# Computed Drude plasma energy, Fermi velocity, density and density of states near the Fermi level of crystals that contain carbon

This table holds calculated values, not measured ones: the Drude plasma energy, Fermi velocity, density and density of states near the Fermi level of 8 crystals that contain carbon, obtained with r2SCAN in the unnamed code.

```
crystal,structure,Drude plasma energy (eV),mean Fermi velocity (×10⁵ m/s),density (g/cm³),DOS within 0.2 eV of the Fermi level (states/eV per atom)
TaNbC2,P4/mmm,7.9,9.06,11.065,0.322
Hf2InC,R-3m,4.3,6.79,11.434,0.223
NbC,WC type,5.4,3.73,7.511,0.784
W2SiC,Pmm2,3.7,3.45,12.949,0.466
V2GeC,C2/m,5.2,3.28,6.439,0.838
AlWC2,P3m1,3.4,3.20,7.737,0.419
HfTiPC,P3m1,3.5,3.06,7.997,0.548
NbVCN,Pmm2,4.2,2.77,7.018,0.682
```

I find the highest density of states near the Fermi level for V2GeC, 0.838 states/eV per atom, and the lowest for Hf2InC, 0.223 states/eV per atom. Crystals with a higher density of states near the Fermi level mostly have a lower density. The tendency does not hold for W2SiC and TaNbC2. The density of states near the Fermi level of W2SiC is 0.466 states/eV per atom and that of TaNbC2 is 0.322 states/eV per atom, but the density of W2SiC, 12.949 g/cm³, is higher than the 11.065 g/cm³ of TaNbC2.